# Computed effective hole mass, mean nearest-neighbour distance, band gap and formation energy of selected crystals of four elements

Calculated values of effective hole mass, mean nearest-neighbour distance, band gap and formation energy for 10 crystals of four elements follow. Method: RPBE. Program: GPAW.

| crystal | structure | hole mass (mₑ) | mean nearest-neighbour distance (Å) | band gap (eV) | formation energy (eV/atom) |
|---|---|---|---|---|---|
| Al2InSbP2 | I-4m2 | 0.20 | 2.51 | 0.9 | -0.32 |
| Zn3TeSeS | P3m1 | 0.23 | 2.48 | 0.4 | -0.61 |
| AlGa2BP4 | Pm | 0.30 | 2.21 | 0.8 | -0.30 |
| MgSnTeSe | P3m1 | 0.35 | 2.77 | 0.6 | -0.59 |
| LuYGaN3 | Imm2 | 0.39 | 2.29 | 1.1 | -0.88 |
| MgPbTeSe | P3m1 | 0.54 | 2.78 | 1.0 | -0.68 |
| LaScAl2O6 | Fm-3m | 0.74 | 2.04 | 1.7 | -2.80 |
| LaLuAl2O6 | Fm-3m | 0.82 | 2.05 | 3.3 | -2.91 |
| YScAl2O6 | R32 | 0.95 | 1.97 | 4.0 | -2.98 |
| NaAgPdH4 | I-4m2 | 0.96 | 1.89 | 0.4 | 0.03 |

NaAgPdH4 has the largest effective hole mass in the table (0.96 mₑ), and Al2InSbP2 has the smallest effective hole mass (0.20 mₑ). A larger mean nearest-neighbour distance mostly goes with a smaller effective hole mass in this table. Compare MgPbTeSe and Zn3TeSeS: mean nearest-neighbour distance 2.78 Å against 2.48 Å, effective hole mass 0.54 mₑ against 0.23 mₑ. Despite the larger mean nearest-neighbour distance, MgPbTeSe has the larger effective hole mass. Mean effective hole mass: 0.84 mₑ for the 3 crystals that contain oxygen, 0.42 mₑ for the rest.

Band gaps from RPBE are typically underestimated relative to measurement.